## Computed longitudinal speed of sound and elastic constant C12 for crystals of space group R-3c

For 13 crystals of space group R-3c, the table gives the longitudinal speed of sound and elastic constant C12 as calculated with PBEsol in VASP.

```
crystal	longitudinal speed of sound (km/s)	C12 (GPa)
Al2O3	10.665	157
NaS3N	3.670	29
Al2Se3	5.360	57
ZnSe3C	3.881	49
LuBS3	4.918	66
LiAsO3	4.491	45
Al2Te3	4.148	45
MgGeO3	6.354	104
Al2S3	7.798	70
Ga2S3	5.595	84
LuBSe3	3.957	55
CdSe3C	3.527	45
TeO3	6.106	-17
```

No crystal in the table exceeds the longitudinal speed of sound of Al2O3 (10.665 km/s), and none falls below that of CdSe3C (3.527 km/s). Crystals with a higher elastic constant C12 tend to have a higher longitudinal speed of sound as well. The tendency does not hold for LuBSe3 and TeO3: the elastic constant C12 of LuBSe3 is higher (55 GPa against −17 GPa), but its longitudinal speed of sound, 3.957 km/s, is lower than that of TeO3, 6.106 km/s.